Table of bulk modulus, maximum zone-centre phonon frequency without LO shift and mean nearest-neighbour distance for crystals of space group Pm

PET-OMat-S calculations in UPET supply the bulk modulus, maximum zone-centre phonon frequency without LO shift and mean nearest-neighbour distance for the 9 crystals of space group Pm of this table.

```json
[
  {"crystal": "Pt2Ir2Si3Ge", "bulk modulus (GPa)": 181.1, "max. phonon at Γ, no LO shift (cm⁻¹)": 405.7, "mean nearest-neighbour distance (Å)": 2.43},
  {"crystal": "Co3NiSi2Ge2", "bulk modulus (GPa)": 164.2, "max. phonon at Γ, no LO shift (cm⁻¹)": 392.5, "mean nearest-neighbour distance (Å)": 2.31},
  {"crystal": "Ni4PdPt3Si8", "bulk modulus (GPa)": 163.2, "max. phonon at Γ, no LO shift (cm⁻¹)": 445.0, "mean nearest-neighbour distance (Å)": 2.35},
  {"crystal": "Co2Pd4SiGe2", "bulk modulus (GPa)": 151.1, "max. phonon at Γ, no LO shift (cm⁻¹)": 354.9, "mean nearest-neighbour distance (Å)": 2.39},
  {"crystal": "Ni2SiGe", "bulk modulus (GPa)": 148.4, "max. phonon at Γ, no LO shift (cm⁻¹)": 391.3, "mean nearest-neighbour distance (Å)": 2.36},
  {"crystal": "Ti3VSi3Ge", "bulk modulus (GPa)": 143.9, "max. phonon at Γ, no LO shift (cm⁻¹)": 444.0, "mean nearest-neighbour distance (Å)": 2.49},
  {"crystal": "Pd8Si7Ge", "bulk modulus (GPa)": 140.0, "max. phonon at Γ, no LO shift (cm⁻¹)": 358.4, "mean nearest-neighbour distance (Å)": 2.46},
  {"crystal": "ZrTi3Si3Ge", "bulk modulus (GPa)": 137.9, "max. phonon at Γ, no LO shift (cm⁻¹)": 421.6, "mean nearest-neighbour distance (Å)": 2.54},
  {"crystal": "Ni4CuAgSb2", "bulk modulus (GPa)": 120.8, "max. phonon at Γ, no LO shift (cm⁻¹)": 230.9, "mean nearest-neighbour distance (Å)": 2.56}
]
```

At 181.1 GPa, the bulk modulus of Pt2Ir2Si3Ge is the highest in the table. That of Ni4CuAgSb2, at 120.8 GPa, is the lowest. Crystals with a higher bulk modulus tend to have a smaller mean nearest-neighbour distance, though not in every case. Compared with Ni4PdPt3Si8, Pt2Ir2Si3Ge has the higher bulk modulus (181.1 GPa against 163.2 GPa) and still the larger mean nearest-neighbour distance (2.43 Å against 2.35 Å).